# Table of bulk moduli for crystals of two elements

We calculated the bulk moduli of 8 crystals of two elements with PBEsol, using the unnamed plane-wave code, and list them in the following table. The listed mean atomic mass derives from composition alone, not from the calculations.

| crystal | mean atomic mass (u) | bulk modulus (GPa) |
|---|---|---|
| CaGe2 (P6_3mc) | 62 | 55 |
| TaRu3 (Pm-3m) | 121 | 305 |
| ScCu2 (I4/mmm) | 57 | 115 |
| CuAu3 (P6_3/mmc) | 164 | 171 |
| AlPt (Pm-3m) | 111 | 202 |
| Pt3In (Pm-3m) | 175 | 228 |
| AuAl (Pm-3m) | 112 | 129 |
| YGa2 (AlB2 type) | 76 | 77 |

In most cases, the higher the bulk modulus, the higher the mean atomic mass. Compared with CuAu3, TaRu3 has a higher bulk modulus (305 GPa versus 171 GPa) and yet a lower mean atomic mass (121 u versus 164 u). CaGe2 sits at the bottom of the bulk modulus range with 55 GPa, and TaRu3 at the top with 305 GPa.